### Calculated values: shear modulus, bulk modulus, transverse speed of sound and elastic constant C33 of crystals of space group P6_3/mmc

Listed below are the shear modulus, bulk modulus, transverse speed of sound and elastic constant C33 of 18 crystals of space group P6_3/mmc. All values were calculated with PBEsol in the unnamed code.

| crystal | shear modulus (GPa) | bulk modulus (GPa) | transverse speed of sound (km/s) | C33 (GPa) |
|---|---|---|---|---|
| RbBiTe2 | 14.6 | 27.26 | 1.554 | 45.20 |
| RbGaTe2 | 10.7 | 31.85 | 1.412 | 62.77 |
| MgCuP | 31.0 | 90.64 | 2.686 | 100.14 |
| LaZnSi | 61.2 | 84.16 | 3.216 | 122.12 |
| CaCuN | 52.9 | 108.56 | 3.252 | 150.16 |
| MnPtGe | 38.5 | 151.57 | 1.765 | 204.02 |
| Ti2In | 53.6 | 116.05 | 2.868 | 230.28 |
| Nb2PbC | 80.0 | 161.54 | 2.772 | 238.76 |
| ThPt3 | 49.8 | 199.13 | 1.640 | 276.80 |
| GaInO3 | 76.4 | 186.36 | 3.380 | 279.06 |
| Al2GeC | 74.4 | 125.40 | 4.116 | 308.92 |
| Nb2Al3Ni | 113.3 | 167.81 | 4.284 | 313.21 |
| Ni3Pd | 69.9 | 217.33 | 2.624 | 351.09 |
| Nb3Al3C5 | 153.8 | 233.09 | 5.179 | 351.59 |
| TiRe2 | 72.3 | 276.91 | 2.223 | 415.42 |
| V4SiC3 | 161.2 | 258.29 | 5.358 | 425.94 |
| Nb2RuC | 86.2 | 257.45 | 3.066 | 467.87 |
| MoB2 | 232.6 | 316.07 | 5.674 | 707.61 |

Where the elastic constant C33 is higher, the bulk modulus is mostly higher as well. Compared with Nb2PbC, Al2GeC has the higher elastic constant C33 (308.92 GPa against 238.76 GPa), yet its bulk modulus is lower, at 125.40 GPa against 161.54 GPa. Nb2Al3Ni is a further exception: its elastic constant C33 is higher than that of ThPt3 (313.21 GPa vs. 276.80 GPa), yet its bulk modulus is lower than that of ThPt3 (167.81 GPa vs. 199.13 GPa). Of all entries, MoB2 has the highest elastic constant C33 and RbBiTe2 the lowest elastic constant C33, with 707.61 GPa and 45.20 GPa.